**Crystals that contain mercury: computed mean nearest-neighbour distance, density and effective electron mass**

Below are the mean nearest-neighbour distance, density and effective electron mass of 7 crystals that contain mercury. These were computed, not measured. We used PBEsol+D3(BJ) as run in GPAW. No calculation was needed for the mean atomic mass. The formula fixed it.

| crystal | mean nearest-neighbour distance (Å) | density (g/cm³) | mean atomic mass (u) | electron mass (mₑ) |
|---|---|---|---|---|
| BeHgS2 (R3m) | 2.1777 | 6.060 | 68 | 0.14 |
| MgHgS2 (R3m) | 2.4510 | 5.141 | 72 | 0.11 |
| MgHgS2 (P-4m2) | 2.4486 | 5.155 | 72 | 0.15 |
| HgF2 (fluorite) | 2.3900 | 9.425 | 80 | 0.28 |
| ZnHgS2 (P-4m2) | 2.3648 | 6.354 | 83 | 0.08 |
| ZnHgS2 (R3m) | 2.3534 | 6.344 | 83 | 0.07 |
| AlHgAsSe (R3m) | 2.4453 | 6.398 | 95 | 0.04 |

The effective electron mass was largest for HgF2 (0.28 mₑ) and smallest for AlHgAsSe (0.04 mₑ). A higher mean atomic mass generally went with a smaller effective electron mass. This was a tendency, not a strict rule. An exception appeared with HgF2. Its mean atomic mass of 80 u exceeded the 68 u of BeHgS2. Its effective electron mass of 0.28 mₑ was nonetheless larger than that of BeHgS2, which was 0.14 mₑ.